Calculated density and mean nearest-neighbour distance of crystals of three elements

For this exercise I calculated the density and mean nearest-neighbour distance of 19 crystals of three elements with rev-vdW-DF2, running VASP, and collected the results in the table below. The mean atomic mass column is taken from the formula, not from the calculations.

| crystal | density (g/cm³) | mean nearest-neighbour distance (Å) | mean atomic mass (u) |
|---|---|---|---|
| GePb4C3 (R3m) | 8.82 | 2.369 | 117 |
| Ta3NbSe8 (R3m) | 7.98 | 2.601 | 106 |
| Nb3WTe8 (Imm2) | 7.80 | 2.775 | 124 |
| VPtSe4 (P-3m1) | 7.49 | 2.525 | 94 |
| TiReSe4 (P-6m2) | 7.22 | 2.546 | 92 |
| MoSnTe4 (P3m1) | 7.07 | 2.868 | 121 |
| VMnTe4 (P-6m2) | 6.83 | 2.681 | 103 |
| Mn2BiCl (P4mm) | 6.37 | 2.510 | 89 |
| Ag2IBr (P6_3mc) | 5.93 | 2.792 | 106 |
| MnNiSe2 (R3m) | 5.75 | 2.363 | 68 |
| Sc2Ge3Te6 (R3m) | 5.69 | 2.838 | 98 |
| Al2GeTe4 (R-3m) | 5.49 | 2.765 | 91 |
| Ti2Te2C (I4/mmm) | 5.40 | 2.380 | 73 |
| Cd3HgS4 (Cm) | 5.37 | 2.553 | 83 |
| WSn2S6 (P-3m1) | 5.34 | 2.530 | 68 |
| Ti3VO6 (R3) | 4.69 | 1.986 | 29 |
| Ga2SeS (P-6m2) | 4.45 | 2.415 | 63 |
| Si3SnC6 (R3m) | 4.20 | 1.805 | 28 |
| AlB7N8 (Pmm2) | 2.36 | 1.480 | 13 |

The largest mean nearest-neighbour distance in the table belongs to MoSnTe4 (2.868 Å), the smallest to AlB7N8 (1.480 Å). A higher mean atomic mass tends to come with a larger mean nearest-neighbour distance here, although the pattern is not strict. Compare GePb4C3 with Al2GeTe4: with mean atomic mass values of 117 u and 91 u, the mean atomic mass of GePb4C3 is higher. Its mean nearest-neighbour distance, however, is smaller, at 2.369 Å against 2.765 Å.